This table holds 14 crystals of space group Pbam. Each row gives the mean nearest-neighbour distance and band gap, calculated with r2SCAN in VASP.

\begin{tabular}{lrr}
\hline
crystal & mean nearest-neighbour distance (Å) & band gap (eV) \\
\hline
Nb2Pd3Te8 & 2.66 & 0.3 \\
Ca5Ga2As6 & 2.69 & 0.4 \\
Nb2S5 & 2.29 & 0.6 \\
Nb2Pd3Se8 & 2.48 & 0.7 \\
Ta2S5 & 2.29 & 0.8 \\
RbTe & 3.23 & 1.1 \\
Ba2PbO4 & 2.34 & 1.6 \\
Sr2PbO4 & 2.29 & 1.8 \\
Ca2PbO4 & 2.23 & 1.9 \\
Zn2SnO4 & 1.96 & 1.9 \\
Nb2O5 & 1.85 & 3.0 \\
PbZrO3 & 2.16 & 3.2 \\
Ca2SnO4 & 2.16 & 3.5 \\
Ca2HfO4 & 2.16 & 4.4 \\
\hline
\end{tabular}

At the top of the mean nearest-neighbour distance scale stands RbTe, with 3.23 Å. At the bottom stands Nb2O5, with 1.85 Å. The table shows a trend. The mean nearest-neighbour distance is usually smaller in crystals whose band gap is larger. Nb2S5 has a band gap of 0.6 eV and a mean nearest-neighbour distance of 2.29 Å. RbTe has a larger band gap, 1.1 eV. Its mean nearest-neighbour distance, 3.23 Å, is nonetheless larger. This pair goes against the trend. Go down the group in the series Ca2PbO4 2.23 Å, Sr2PbO4 2.29 Å, Ba2PbO4 2.34 Å. The mean nearest-neighbour distance goes up step by step.